**Calculated maximum shift of a host atom and outward shift of the neighbours of silicon vacancies in crystals that contain germanium**

Listed here are maximum shift of a host atom and outward shift of the neighbours for 9 silicon vacancies in crystals that contain germanium. The values were obtained from calculations with MACE-MPA-0 in MACE.

| crystal | crystal structure | defect | max. shift of a host atom (Å) | mean outward shift of neighbours (Å) |
|---|---|---|---|---|
| SiGe2Sn | P3m1 | Si vacancy (next to 3 Ge and 1 Sn), cell of 31 atoms | 2.0 | −0.47 |
| Li2Ga2SiGe | P-4m2 | Si vacancy, cell of 23 atoms | 1.9 | 0.15 |
| Si4Ge3C | Amm2 | Si vacancy (next to 2 C), cell of 31 atoms | 0.6 | 0.63 |
| SiGe3 | C2/m | Si vacancy (next to 4 Ge), cell of 31 atoms | 0.5 | −0.29 |
| Si7Ge | P-43m | Si vacancy (next to 1 Ge and 3 Si), cell of 31 atoms | 0.4 | −0.28 |
| Si15Ge | Cm | Si vacancy (site 12 of 15), cell of 47 atoms | 0.4 | −0.30 |
| Si9Ge5 | Cm | Si vacancy (site 6 of 9), cell of 27 atoms | 0.3 | −0.29 |
| Si3Ge3N8 | Pm | Si vacancy (site 2 of 3), cell of 27 atoms | 0.2 | 0.02 |
| Ta3Si4Ge2 | C2 | Si vacancy (next to 5 Si and 5 Ta), cell of 26 atoms | 0.1 | −0.02 |

In these data, the outward shift of the neighbours gives no clear indication of the maximum shift of a host atom.